### Computed electron affinity and band gap of films with (10-10) faces

Below are the electron affinity and band gap of 8 films with (10-10) faces, all calculated with PBE in ABINIT 10.8.3.

| crystal | crystal structure | film | electron affinity (eV) | band gap (eV) |
|---|---|---|---|---|
| BN(10-10) | wurtzite | 6.6 Å | 1.3 | 4.47 |
| SiC(10-10) | wurtzite | 5.4 Å, H-capped | 1.6 | 3.45 |
| K3I2Br(10-10) | P-3m1 | 8.6 Å | 1.6 | 3.19 |
| Al5GaN6(10-10) | P31m | 14.1 Å | 3.0 | 2.89 |
| AlN(10-10) | wurtzite | 16.3 Å | 2.9 | 2.71 |
| MgTe(10-10) | wurtzite | 8.0 Å | 3.3 | 2.49 |
| GaN(10-10) | wurtzite | 5.6 Å | 3.9 | 1.79 |
| Hg2SeS(10-10) | P6_3mc | 3.8 Å | 4.9 | 0.53 |

In terms of electron affinity, the range runs from 1.3 eV for BN(10-10) up to 4.9 eV for Hg2SeS(10-10). Broadly speaking, a crystal with a larger electron affinity has a smaller band gap, but the pattern is not strict. Compare Al5GaN6(10-10) with AlN(10-10). The electron affinity of Al5GaN6(10-10) is larger (3.0 eV against 2.9 eV), and still its band gap of 2.89 eV is larger than that of AlN(10-10), which is 2.71 eV.